### A worked example: mean nearest-neighbour distance, density and minimum direct gap in crystals that contain titanium

Here we look at 11 crystals that contain titanium. For each one, the mean nearest-neighbour distance, density and minimum direct gap were computed with r2SCAN, using GPAW 26.7.0, and the results are collected in the table.

```
crystal    structure  mean nearest-neighbour distance (Å)  density (g/cm³)  minimum direct gap (eV)
HfTiO4        P4/mmm                                2.124             8.00                     1.80
ZrHfTiO6        Imm2                                2.123             7.38                     2.14
BaTi2PbO6       P4mm                                2.062             6.96                     2.62
TiPbSO2       P4/mmm                                2.237             6.88                     0.36
HfTiO4      I4_1/amd                                1.850             6.61                     4.09
Ti2InAgO6      I-42m                                2.038             6.20                     2.01
NaTi2BiO6     P4/mmm                                2.081             6.05                     2.76
HfTi3O8         Immm                                1.966             5.67                     2.52
KLaTi2O6      P4/mmm                                2.102             5.13                     2.50
BaTiSO2       P4/mmm                                2.297             5.09                     1.17
ZrTiO4         F-43m                                1.834             2.06                     4.50
```

Scanning the minimum direct gap column, you will find the largest value for ZrTiO4, at 4.50 eV, and the smallest for TiPbSO2, at 0.36 eV. There is a tendency here, though not a strict law. A larger minimum direct gap generally goes with a smaller mean nearest-neighbour distance. Not every pair follows this rule. NaTi2BiO6 has a larger minimum direct gap than Ti2InAgO6 (2.76 eV against 2.01 eV), yet its mean nearest-neighbour distance is larger: 2.081 Å against 2.038 Å.